Data for crystals of space group Ama2: volume per atom, formation energy and density

Listed below are 10 crystals of space group Ama2 with their volume per atom, formation energy and density. All values were computed with PBE using VASP.

| crystal | volume per atom (Å³) | formation energy (eV/atom) | density (g/cm³) |
|---|---|---|---|
| MnZnW | 13.3 | 0.19 | 12.6 |
| TaNb2Sb | 18.5 | -0.22 | 10.9 |
| GaInAg2Te4 | 33.6 | -0.24 | 5.6 |
| Cu2ZnSnSe4 | 24.1 | -0.34 | 5.4 |
| AlGaIn2N4 | 13.5 | -0.36 | 5.9 |
| GaInAg2Se4 | 27.7 | -0.37 | 5.4 |
| GaInAg2S4 | 23.9 | -0.39 | 4.6 |
| MgZnCd2Te4 | 34.1 | -0.55 | 5.0 |
| ZnAl2Se4 | 24.9 | -0.81 | 4.1 |
| Li3PSeS3 | 20.7 | -0.89 | 2.3 |

The table shows a broad positive relation between formation energy and density: a higher formation energy usually accompanies a higher density. An exception is GaInAg2Te4: its formation energy is higher than that of AlGaIn2N4 (-0.24 eV/atom against -0.36 eV/atom), yet its density is lower (5.6 g/cm³ against 5.9 g/cm³). No crystal in the table exceeds MnZnW in formation energy (0.19 eV/atom), and none falls below Li3PSeS3 (-0.89 eV/atom).